Calculated density of states near the Fermi level and work function of films with (010) faces

Below are calculated values of density of states near the Fermi level and work function for 16 films with (010) faces. The calculations used PW91 in SIESTA. The geometries used here come from an earlier relaxation with PBEsol.

```
crystal          crystal structure                     film  DOS within 0.2 eV of the Fermi level (states/eV per atom)  work function (eV)
YZrPt2(010)                   Amm2                    7.0 Å                                                       0.51                3.02
ZrWSi(010)                    Ima2                   12.5 Å                                                       0.78                3.06
HfTiSi2(010)                Pmc2_1                   10.2 Å                                                       0.68                3.67
CoNiSi2(010)                     –  12 Å, Co at the surface                                                       0.48                3.90
CoNi2RuSi4(010)                  –  12 Å, Ru at the surface                                                       0.37                3.99
CaZrCo4Si4(010)               C2/m                    3.8 Å                                                       1.07                4.01
Ta2NbN3(010)                  Imm2                    4.5 Å                                                       0.70                4.02
CoCuAg2(010)                  C2/m                    4.0 Å                                                       0.85                4.16
VNi2(010)                     Immm                    7.0 Å                                                       1.24                4.20
PdPtSiGe(010)               Pmc2_1                    6.1 Å                                                       0.42                4.21
CoNi2PtSi4(010)                  –  12 Å, Pt at the surface                                                       0.44                4.36
TiPdSi2(010)                P2_1/m                    3.5 Å                                                       0.76                4.39
Al5Ni2Cu3(010)                  Cm                    4.0 Å                                                       0.49                4.41
AgAu3(010)                    C2/m                    5.7 Å                                                       0.36                4.50
NiPtGe2(010)                Pmc2_1                   11.9 Å                                                       0.50                4.54
FeB(010)                      Pnma                    8.8 Å                                                       0.87                4.79
```

No clear link between work function and density of states near the Fermi level appears here. VNi2(010) and PdPtSiGe(010) have nearly the same work function, at 4.20 eV and 4.21 eV. Their density of states near the Fermi level differs clearly, at 1.24 states/eV per atom and 0.42 states/eV per atom.